Tabulated mean nearest-neighbour distance and formation energy for crystals of space group P3m1

Each of the 9 crystals of space group P3m1 in the table has been treated with PBE+D3(BJ) in VASP, and the mean nearest-neighbour distance and formation energy given there are the results of these calculations.

```
crystal        mean nearest-neighbour distance (Å)  formation energy (eV/atom)
TaSbF                                       2.4991                     -0.8490
Ta2Re2SeS7                                  2.4357                     -0.7444
AlGa2InS4                                   2.3838                     -0.7175
TaW2MoSe8                                   2.5484                     -0.6383
ZrW3Te4S4                                   2.5619                     -0.5899
MoTeS                                       2.5396                     -0.5745
W2Mo2Te3Se5                                 2.5840                     -0.4186
Pt4Sn4Te7SeS8                               2.6389                     -0.2969
Pt2Mo2Te3Se5                                2.5918                     -0.2244
```

Where the mean nearest-neighbour distance is larger, the formation energy is usually higher too. Counter to this trend, the mean nearest-neighbour distance of TaSbF (2.4991 Å) is larger than that of AlGa2InS4 (2.3838 Å), and yet the formation energy of TaSbF (-0.8490 eV/atom) is lower than that of AlGa2InS4 (-0.7175 eV/atom). No crystal in the table exceeds Pt4Sn4Te7SeS8 in mean nearest-neighbour distance (2.6389 Å), and none falls below AlGa2InS4 (2.3838 Å).